Crystals of three elements, with maximum atomic spin moments

Calculated maximum atomic spin moments are tabulated for 14 crystals of three elements. Calculations were done with WC in GPAW. The geometries used here come from an earlier relaxation with PBEsol. No calculation was needed for the mean atomic mass, which follows directly from the formula.

| crystal | structure | max. spin moment of an atom (μB) | mean atomic mass (u) |
|---|---|---|---|
| Al2Ni9Ge | P-3m1 | 0.000 | 54.6 |
| Ti2Co12P7 | P-6 | 0.649 | 48.6 |
| Ce2AuO4 | I4/mmm | 0.709 | 77.3 |
| LaCeO3 | P3m1 | 0.784 | 65.4 |
| Ti3VO8 | C2/m | 0.816 | 26.9 |
| Li8VO6 | R-3 | 0.941 | 13.5 |
| HfVO4 | P-4m2 | 1.017 | 48.9 |
| V2SeO2 | I4_1md | 1.131 | 42.6 |
| TiNiO3 | R3c | 1.406 | 30.9 |
| TlFe3Te3 | P6_3/m | 2.033 | 107.8 |
| Fe2CoCu | Pmmm | 2.361 | 58.5 |
| Fe2CoPt | Pmmm | 2.615 | 91.4 |
| NbFeO4 | Cmcm | 3.882 | 35.5 |
| TiMnO3 | R3c | 4.052 | 30.2 |

The maximum atomic spin moment and the mean atomic mass appear unrelated here. A mean maximum atomic spin moment of 2.723 μB is found for the 4 crystals that contain iron, against 1.150 μB for the rest.